## Point defects in crystals that contain selenium and their defect formation energy, maximum shift of a host atom and outward shift of the neighbours

For 8 point defects in crystals that contain selenium, the defect formation energy, maximum shift of a host atom and outward shift of the neighbours were calculated with PET-OMat-S, using UPET. The results are given in the following table.

```
crystal       crystal structure                                                       defect  defect formation energy (eV)  max. shift of a host atom (Å)  mean outward shift of neighbours (Å)
LaSe                  rock salt                                 La vacancy, cell of 31 atoms                        -2.081                           0.01                                   0.0
ZnCd2TeSeS                 Pmm2            Zn-on-Cd antisite (site 1 of 4), cell of 24 atoms                        -0.103                           0.16                                  -0.2
InSbSe3                       –  Se vacancy (next to 4 In and 2 Sb), sheet, cell of 19 atoms                         1.568                           0.40                                   0.1
Mg2Cd3Hg3Se8               P222                   Hg vacancy (site 1 of 2), cell of 31 atoms                         2.288                           0.18                                  -0.2
Zn4Te3Se                   Amm2                   Te vacancy (site 2 of 2), cell of 31 atoms                         2.836                           1.34                                  -0.2
Zn2Pb6Se5S3                  Pm            Pb-on-S antisite (next to 3 Pb), cell of 32 atoms                         2.896                           0.22                                   0.2
Zn2CdSeS2                  P3m1          S vacancy (next to 1 Cd and 3 Zn), cell of 23 atoms                         3.084                           0.94                                  -0.1
WSeS                          –                           W vacancy, sheet, cell of 35 atoms                         4.817                           0.08                                   0.0
```

No clear relation between the outward shift of the neighbours and the defect formation energy was evident in this table. The defects carried no charge, and their energies were referenced to the pure elements as the source and sink of atoms.